**Calculated band gaps of crystals of two elements**

Calculated values of the band gaps follow for 16 crystals of two elements. The method is PBE+D4, and the program is the unnamed code. The mean atomic mass is not a calculated result. It follows from the formula.

```
crystal     structure  band gap (eV)  mean atomic mass (u)
HfB         rock salt           0.00                 94.65
ZnO          wurtzite           0.78                 40.69
GaSe            P-6m2           0.79                 74.35
Be2C     antifluorite           1.18                 10.01
SiSe2            Ibam           1.46                 62.01
Mg2C3            Pnnm           1.64                 16.93
Ge3N4          P6_3/m           2.05                 39.13
Ge3N4           Fd-3m           2.16                 39.13
GeS2            I-42d           2.23                 45.58
Ga2O3        corundum           2.67                 37.49
MgO       zinc blende           3.59                 20.15
CsI       zinc blende           3.72                129.91
KBr       zinc blende           4.31                 59.50
Al2O3            C2/m           4.64                 20.39
HfO2         P4_2/nmc           4.68                 70.16
SiO2         P4_12_12           5.66                 20.03
```

In the table, SiO2 has the largest band gap, at 5.66 eV, and HfB has the smallest band gap, at 0.00 eV. The band gap does not follow the mean atomic mass in any evident way in this table. Averaged over the 6 crystals that contain oxygen, the band gap is 3.67 eV. Averaged over the others, it is 1.95 eV.